Below are the density, band gap and volume per atom of 15 crystals that contain sulfur. They were calculated, not measured. The method was PBEsol, and the program was GPAW 26.7.0.

| crystal | structure | density (g/cm³) | band gap (eV) | volume per atom (Å³) |
|---|---|---|---|---|
| CoPdSO | R3m | 7.02 | 0.0 | 12.62 |
| ZnReS4 | P2/m | 6.35 | 0.0 | 16.56 |
| PtS2 | Pnnm | 8.17 | 0.0 | 17.56 |
| Ag2S | antifluorite | 7.27 | 0.0 | 18.85 |
| PdMoS4 | Imma | 4.79 | 0.0 | 19.09 |
| KNbS3 | Amm2 | 3.31 | 0.0 | 22.91 |
| Na2SrSiS4 | I-42m | 2.61 | 3.0 | 23.03 |
| ZnCd3Se2S2 | Cmm2 | 5.24 | 0.8 | 24.76 |
| K2LiVS4 | Fddd | 2.20 | 1.5 | 24.89 |
| SnPb3S4 | Cmmm | 7.19 | 0.0 | 25.07 |
| BaNa2S2 | P-3m1 | 3.10 | 2.9 | 26.50 |
| ZnCd3TeSe2S | Cm | 5.54 | 0.6 | 26.96 |
| Sn5Te2Se2S | Imm2 | 6.27 | 0.0 | 27.52 |
| Hg4Se3S | Cm | 7.89 | 0.0 | 28.15 |
| BaSnS2 | P2_1/c | 4.71 | 1.6 | 28.20 |

The highest density in the table belongs to PtS2, with 8.17 g/cm³. The lowest belongs to K2LiVS4, with 2.20 g/cm³. The density and the band gap tend to move in opposite directions. This holds for most entries. ZnCd3TeSe2S and KNbS3 go against this tendency. ZnCd3TeSe2S has the higher density, 5.54 g/cm³ against 3.31 g/cm³. Yet its band gap is larger, 0.6 eV against 0.0 eV. PdMoS4 and BaSnS2 have nearly the same density, 4.79 g/cm³ and 4.71 g/cm³. Their band gaps differ clearly, 0.0 eV against 1.6 eV.